# Mean nearest-neighbour distance, work function and surface energy for a set of films with (0001) faces

The following table contains calculated values of the mean nearest-neighbour distance, work function and surface energy for 10 films with (0001) faces. The calculations were carried out in VASP with r2SCAN.

```
crystal      crystal structure    film  mean nearest-neighbour distance (Å)  work function (eV)  surface energy (J/m²)
B(0001)                   R-3m   4.2 Å                                1.704                 5.2                  3.656
NbSi2(0001)             P6_222  11.0 Å                                2.578                 4.1                  2.419
HfTi3(0001)           P6_3/mmc   4.7 Å                                2.684                 4.0                  1.924
GaP(0001)                 R-3m  12.7 Å                                2.320                 4.6                  1.688
GaAs(0001)                R-3m  20.0 Å                                2.464                 4.4                  1.401
Cu3Sn(0001)           P6_3/mmc   4.2 Å                                2.587                 4.4                  1.045
ZnAg3(0001)           P6_3/mmc  11.6 Å                                2.834                 4.6                  0.906
LiZn3(0001)           P6_3/mmc   8.6 Å                                2.687                 4.2                  0.880
Te(0001)                P3_121   8.0 Å                                2.673                 4.7                  0.569
Li(0001)                  R-3m  22.3 Å                                3.022                 3.3                  0.549
```

The surface energy ranges from 0.549 J/m² for Li(0001) to 3.656 J/m² for B(0001). As a rule, the crystals with the larger mean nearest-neighbour distance are those with the lower surface energy. NbSi2(0001) and GaP(0001) run against this tendency. Although NbSi2(0001) has the larger mean nearest-neighbour distance (2.578 Å, compared with 2.320 Å for GaP(0001)), its surface energy of 2.419 J/m² is higher than the 1.688 J/m² of GaP(0001). For NbSi2(0001) and Cu3Sn(0001), the mean nearest-neighbour distance is almost equal (2.578 Å and 2.587 Å), while the surface energy is clearly not (2.419 J/m² and 1.045 J/m²).